## Electron affinity, ionisation energy and minimum direct gap of films with (100) faces

All values in this table were calculated with HSE06, using VASP 6.6.1. It covers the electron affinity, ionisation energy and minimum direct gap of 7 films with (100) faces. The geometries used were taken from prior relaxations with PBE.

| crystal | crystal structure | film | electron affinity (eV) | ionisation energy (eV) | minimum direct gap (eV) |
|---|---|---|---|---|---|
| Mg6SiGe2(100) | Immm | 9.1 Å | 3.22 | 4.064 | 0.848 |
| SnO2(100) | rutile | 4.8 Å | 6.04 | 9.211 | 3.319 |
| Ga3SbAs2(100) | I-4m2 | 8.4 Å | 3.74 | 5.093 | 1.350 |
| Ga3InO6(100) | – | 12 Å, In at the surface | 4.22 | 7.777 | 3.558 |
| Pb6SeS5(100) | C2/m | 12.8 Å | 3.24 | 4.931 | 1.700 |
| Na6PbO5(100) | I4mm | 11.7 Å | 3.32 | 4.150 | 0.872 |
| Al3Sb2P(100) | I-4m2 | 4.2 Å | 3.54 | 5.454 | 1.911 |

As a rule, where the minimum direct gap was larger, the ionisation energy was higher too. Against the tendency, Ga3InO6(100) shows a larger minimum direct gap than SnO2(100) (3.558 eV vs. 3.319 eV), while its ionisation energy is lower (7.777 eV vs. 9.211 eV). The largest minimum direct gap in the table belonged to Ga3InO6(100), at 3.558 eV, and the smallest to Mg6SiGe2(100), at 0.848 eV.